# Table of mean nearest-neighbour distance, work function and band gap: films that contain tantalum

This table holds the mean nearest-neighbour distance, work function and band gap of 7 films that contain tantalum, calculated with AM05 in SIESTA.

```
crystal       crystal structure                     film  mean nearest-neighbour distance (Å)  work function (eV)  band gap (eV)
TiTaSi2(010)                  –   8 Å, Ta at the surface                                2.641                 3.6           0.00
TaWMo(001)                    –  14 Å, Mo at the surface                                2.698                 4.2           0.00
TaNbW(001)                    –  14 Å, Nb at the surface                                2.745                 4.2           0.00
TaReW(001)                    –  14 Å, Re at the surface                                2.656                 4.3           0.00
TaNb(010)                  Cmme                    9.4 Å                                2.751                 4.3           0.00
TaW2(001)                     –   14 Å, W at the surface                                2.711                 4.5           0.00
TaP4(101)                P4/mmm                   10.8 Å                                2.263                 4.6           0.00
```

TaNb(010) has the largest mean nearest-neighbour distance in the table, 2.751 Å, and TaP4(101) has the smallest mean nearest-neighbour distance, 2.263 Å. Set side by side, the work functions and mean nearest-neighbour distances of these crystals show no clear pattern.